### Calculated maximum zone-centre phonon frequency without LO shift, longitudinal speed of sound and Young's modulus for a set of crystals that contain nickel

I calculated the maximum zone-centre phonon frequency without LO shift, longitudinal speed of sound and Young's modulus of 12 crystals that contain nickel with MEAM in LAMMPS 22 Jul 2025. The results are in the table.

```
crystal,"max. phonon at Γ, no LO shift (cm⁻¹)",longitudinal speed of sound (km/s),Young's modulus (GPa)
MnNi3 (Cu3Au type),318,5.638,188.15
FeCo4Ni3 (P-4m2),306,6.024,223.07
FeNi4 (C2/m),294,5.785,209.38
MnCoNi2 (Pmmm),292,5.726,191.36
Ni3Pd (Cmmm),291,5.481,203.83
MnFe2Ni5 (C222),290,5.701,192.49
MnFeNi2 (P4mm),280,5.475,159.74
CrFeNi2 (P4mm),271,5.595,158.76
Fe3CoNi2 (P4/mmm),270,5.791,177.50
Ni3Pd (Pmmn),267,5.443,200.15
NiPd (P4/mmm),244,5.140,177.47
NiPt7 (P2/m),206,4.258,189.66
```

There is a tendency for the longitudinal speed of sound to be higher in crystals whose maximum zone-centre phonon frequency without LO shift is higher. Not every pair follows the tendency. MnNi3 has a higher maximum zone-centre phonon frequency without LO shift than Fe3CoNi2 (318 cm⁻¹ against 270 cm⁻¹), yet its longitudinal speed of sound of 5.638 km/s is lower than the 5.791 km/s of Fe3CoNi2. MnNi3 has the highest maximum zone-centre phonon frequency without LO shift in the table (318 cm⁻¹). The lowest maximum zone-centre phonon frequency without LO shift belongs to NiPt7 (206 cm⁻¹).